## Crystals that contain tellurium, calculated density and mean nearest-neighbour distance

For 11 crystals that contain tellurium, density and mean nearest-neighbour distance were calculated with PBEsol using ABINIT. The results are tabulated below. Unlike the other columns, the mean atomic mass comes from the formula alone.

```
crystal      structure  density (g/cm³)  mean atomic mass (u)  mean nearest-neighbour distance (Å)
CaTe         CsCl type              4.8                 83.84                                3.344
SnTe         rock salt              6.6                123.16                                3.143
ZnPb2Te3         P-3m1              8.1                143.76                                3.042
GeBi2Te2Se2        R3m              7.7                129.10                                2.895
Ga2Te5            I4/m              6.1                111.06                                2.705
AlInCdTe4          I-4              5.5                109.23                                2.690
ZnCu2GeTe4         I-4              6.0                 96.94                                2.558
Y4TeSeO4          Cmmm              5.8                 62.62                                2.436
Be3Te2S             Cc              4.5                 52.38                                2.211
K3NaTeSeO6          P3              3.5                 36.90                                2.079
Li2SnTeO6           R3              5.6                 35.62                                1.960
```

In most cases, the mean atomic mass increases as the mean nearest-neighbour distance does. The trend does not hold for CaTe and GeBi2Te2Se2. With 3.344 Å against 2.895 Å, the mean nearest-neighbour distance of CaTe is larger, while its mean atomic mass, 83.84 u against 129.10 u, is lower. CaTe has the largest mean nearest-neighbour distance in the table, 3.344 Å. The smallest mean nearest-neighbour distance, 1.960 Å, belongs to Li2SnTeO6.